We run VASP with PBEsol on 11 crystals that contain zirconium and report their calculated minimum optical phonon frequency, maximum zone-centre phonon frequency without LO shift and mean nearest-neighbour distance in the table.

```
crystal	min. optical phonon at Γ (cm⁻¹)	max. phonon at Γ, no LO shift (cm⁻¹)	mean nearest-neighbour distance (Å)
ZrS2 (P4_2/nmc)	-48	368.58	2.5381
CaZr2PbO6 (P4/mmm)	-160	788.09	2.2201
ZrTa2 (cubic Laves)	51	227.53	2.9112
ZrNb3Al2C2 (P3m1)	80	642.90	2.3571
ZrHfPb2O6 (I4mm)	-83	814.93	2.1300
SrCaZrTiO6 (F-43m)	-194	864.13	2.1261
ZrHfO4 (P-4m2)	98	655.96	2.0670
Sr6ZrO8 (Fm-3m)	69	561.73	2.3419
MgZr3 (I4/mmm)	110	270.25	3.1009
Zr3C2 (P-3m1)	125	574.96	2.2687
ZrHfGeSnO8 (I-4)	45	736.59	1.9273
```

The mean nearest-neighbour distance reaches its maximum for MgZr3 (3.1009 Å) and its minimum for ZrHfGeSnO8 (1.9273 Å). A higher maximum zone-centre phonon frequency without LO shift tends to go with a smaller mean nearest-neighbour distance in this set. One exception involves CaZr2PbO6 and ZrHfO4. The maximum zone-centre phonon frequency without LO shift of CaZr2PbO6 is higher (788.09 cm⁻¹ against 655.96 cm⁻¹), but its mean nearest-neighbour distance is larger (2.2201 Å against 2.0670 Å).

The phonon table uses negative numbers for imaginary frequencies. Each of these signals that the structure, as given, is not stable in this form.